Calculated Debye temperature, Poisson's ratio and bulk modulus for a set of crystals that contain cadmium

We report Debye temperature, Poisson's ratio and bulk modulus of 14 crystals that contain cadmium, all computed with PBE using VASP.

| crystal | elastic Debye temperature (K) | Poisson's ratio | bulk modulus (GPa) |
|---|---|---|---|
| Cd2HgTe3 (I-4m2) | 146.98 | 0.3332 | 35 |
| MgZnCd2Te4 (I-4) | 176.45 | 0.3228 | 37 |
| ZnCd3Te2Se2 (P3m1) | 168.56 | 0.3478 | 40 |
| Cd2TeS (P-4m2) | 178.62 | 0.3485 | 43 |
| Cd5TeSe4 (I-4m2) | 174.97 | 0.3482 | 43 |
| ZnCdSe2 (I-42d) | 219.53 | 0.3242 | 51 |
| Li4Zn3CdAs4 (P-43m) | 346.00 | 0.2147 | 52 |
| Zn2CdTeS2 (Imm2) | 242.37 | 0.3226 | 54 |
| Cd2PbSe3 (P-3m1) | 208.40 | 0.3066 | 55 |
| MgZn2CdO4 (Amm2) | 339.47 | 0.3718 | 104 |
| Cd2SnO4 (Imma) | 331.45 | 0.3495 | 116 |
| In2CdO4 (spinel) | 354.30 | 0.3431 | 126 |
| ZrCdO3 (R32) | 350.59 | 0.3694 | 133 |
| Zn3CdO4 (Pm-3m) | 418.74 | 0.3406 | 152 |

The bulk modulus is highest for Zn3CdO4, at 152 GPa, and lowest for Cd2HgTe3, at 35 GPa. Bulk modulus and Debye temperature tend to increase together across the table. Cd2PbSe3 and Li4Zn3CdAs4 run against this trend. The bulk modulus of Cd2PbSe3 is higher (55 GPa against 52 GPa), but its Debye temperature is lower (208.40 K against 346.00 K).